# Crystals that contain magnesium: calculated Debye temperature and volume per atom

The table below lists the Debye temperature and volume per atom of 8 crystals that contain magnesium, calculated with MEAM in LAMMPS 22 Jul 2025.

```
crystal  structure  elastic Debye temperature (K)  volume per atom (Å³)
MgAl7        P-6m2                          426.3                  17.4
LiMg     CsCl type                          403.0                  19.8
MgAl       WC type                          403.5                  19.9
MgAl          R-3m                          407.5                  19.9
Li5Mg3        Cmmm                          383.8                  20.0
Mg5Al3        Amm2                          384.6                  20.7
YMg      CsCl type                          279.2                  26.6
YMg          P-6m2                          272.8                  28.5
```

Crystals with a higher Debye temperature mostly have a smaller volume per atom, though not in every case. Against the tendency, MgAl (R-3m) shows a higher Debye temperature than LiMg (407.5 K vs. 403.0 K), while its volume per atom is larger (19.9 Å³ vs. 19.8 Å³).

Splitting the table, the 4 crystals that contain aluminium average 19.5 Å³ in volume per atom, while the remaining ones average 23.7 Å³. The largest volume per atom in the table belongs to YMg (P-6m2) (28.5 Å³), the smallest to MgAl7 (17.4 Å³).